We ran r2SCAN+rVV10 calculations in the unnamed plane-wave code for 6 point defects in crystals that contain molybdenum. The table gives the resulting change in volume per atom, density of states near the Fermi level, distance to the site's neighbours and substitution energy for each of them.

| crystal | crystal structure | defect | change in volume (%) | DOS within 0.4 eV of the Fermi level (states/eV per atom) | mean distance to neighbours (Å) | substitution energy (eV) |
|---|---|---|---|---|---|---|
| NbMoS4 | Cm | Bi-doped, cell of 36 atoms | 1.554 | 0.376 | 2.9979 | 2.053 |
| Al5Mo | R-3c | As-doped, cell of 48 atoms | 0.269 | 0.274 | 2.7927 | 1.198 |
| RuMo | WC type | Nb-doped, cell of 36 atoms | 0.435 | 0.904 | 2.7622 | -0.075 |
| TaMoS4 | P-6m2 | W-doped, cell of 24 atoms | 0.080 | 0.320 | 2.4170 | 0.208 |
| NbMoN2 | P-6m2 | Ti-doped, cell of 36 atoms | -0.445 | 0.414 | 2.1593 | -4.439 |
| MoN | P6_3mc | W-doped, cell of 32 atoms | 0.041 | 0.364 | 2.1546 | 0.438 |

Crystals with a larger change in volume per atom mostly have a larger distance to the site's neighbours as well. This does not hold for Nb-doped RuMo and As-doped Al5Mo. The change in volume per atom of Nb-doped RuMo is larger (0.435 % against 0.269 %), but its distance to the site's neighbours of 2.7622 Å is smaller than the 2.7927 Å of As-doped Al5Mo. Bi-doped NbMoS4 has the largest distance to the site's neighbours of all entries (2.9979 Å), while W-doped MoN has the smallest (2.1546 Å).